Recorded below are the maximum gap near the Fermi level and maximum atomic spin moment of 11 point defects in crystals that contain zinc. Every value was calculated with r2SCAN using the unnamed plane-wave code.

```
crystal     crystal structure                        defect  max. gap near the Fermi level (eV)  max. spin moment of an atom (μB)
ZnSnO3                    R3c    Al-doped, cell of 40 atoms                                 2.1                             0.095
ZnAlInSe4                 I-4     N-doped, cell of 35 atoms                                 1.3                             0.590
K2MgZnF6                Fm-3m                        25% Tl                                 3.5                             0.199
MnZn4Se5                  R3m    Al-doped, cell of 30 atoms                                 0.3                             4.159
ZnTe                 wurtzite    Cr-doped, cell of 36 atoms                                 1.2                             3.833
ZnGa2O4                spinel    Se-doped, cell of 28 atoms                                 1.7                             0.353
Mg2Zn3O5                 Imm2    Cu-doped, cell of 30 atoms                                 0.6                             0.653
Mg3Zn2O5                 R-3m  Zn vacancy, cell of 39 atoms                                 3.7                             0.214
MgZnO2                   C2/m  Zn vacancy, cell of 47 atoms                                 3.1                             0.144
ZnCd6Se3S4                R3m    Sb-doped, cell of 42 atoms                                 0.5                             0.304
ZnS               zinc blende    Co-doped, cell of 54 atoms                                 1.9                             2.421
```

On the whole, the maximum atomic spin moment is smaller where the maximum gap near the Fermi level is larger. The tendency fails for Co-doped ZnS relative to Sb-doped ZnCd6Se3S4: the maximum gap near the Fermi level is larger for Co-doped ZnS (1.9 eV, as against 0.5 eV), whereas the maximum atomic spin moment is larger (2.421 μB, as against 0.304 μB). The same holds for the Zn vacancy in Mg3Zn2O5 relative to Al-doped ZnSnO3. Its maximum gap near the Fermi level is larger (3.7 eV against 2.1 eV), while its maximum atomic spin moment is larger (0.214 μB against 0.095 μB).